Calculations with r2SCAN+rVV10 in the unnamed plane-wave code gave volume per atom, density of states near the Fermi level, density and Fermi velocity for 6 crystals of space group P3m1 that contain carbon. The table collects the results.

| crystal | volume per atom (Å³) | DOS within 0.2 eV of the Fermi level (states/eV per atom) | density (g/cm³) | mean Fermi velocity (×10⁵ m/s) |
|---|---|---|---|---|
| AlBCS | 12.10 | 0.268 | 2.808 | 6.894 |
| TaWC | 13.00 | 0.319 | 16.041 | 6.957 |
| AlBTeC | 15.21 | 0.253 | 4.842 | 10.113 |
| CdGeCO | 15.08 | 0.590 | 5.866 | 3.199 |
| SrGeCO | 18.86 | 0.932 | 4.145 | 2.036 |
| AlBSeC | 12.54 | 0.207 | 4.263 | 10.720 |

The density is highest for TaWC (16.041 g/cm³). It is lowest for AlBCS (2.808 g/cm³). In this table the density and the volume per atom show no clear relation. Density equals mean atomic mass over volume per atom. The conversion factor is 1.6605 when mass is in u and volume in Å³. The result is then in g/cm³.

Not every crystal listed here is known to be makeable. Some exist only as calculated structures.